# Calculated shear modulus, lattice parameter a and isotopically pure lattice thermal conductivity at 300 K for crystals with the wurtzite structure

Here are 14 crystals with the wurtzite structure. The columns show shear modulus, lattice parameter a and isotopically pure lattice thermal conductivity at 300 K. These are calculated values. The method is PET-OMat-S, and the program is UPET.

```
crystal  shear modulus (GPa)   a (Å)  lattice thermal conductivity at 300 K, single isotopes (W/(m K))
MgTe                    11.8  4.6147                                                              12.2
CdSe                    15.8  4.3920                                                               8.7
GaAs                    37.9  4.0568                                                              29.2
SiC                    186.4  3.0927                                                             449.1
BP                     158.1  3.2015                                                             389.7
InN                     55.6  3.5812                                                             112.5
ZnTe                    20.9  4.3645                                                              13.1
InAs                    24.9  4.3723                                                              21.2
GaSb                    27.4  4.3886                                                              17.6
ZnS                     34.8  3.8491                                                              35.8
InSb                    19.2  4.6883                                                               9.9
MgS                     17.7  4.0574                                                              35.3
ZnO                     43.6  3.2885                                                              51.9
AlP                     46.4  3.8905                                                              80.1
```

SiC has the highest shear modulus in the table, at 186.4 GPa. MgTe has the lowest, at 11.8 GPa. The isotopically pure lattice thermal conductivity at 300 K tends to follow the shear modulus. Crystals whose shear modulus is higher mostly have an isotopically pure lattice thermal conductivity at 300 K that is higher. GaSb and MgS break this trend. GaSb has the higher shear modulus of the two, 27.4 GPa against 17.7 GPa. Yet its isotopically pure lattice thermal conductivity at 300 K is lower: 17.6 W/(m K) against 35.3 W/(m K).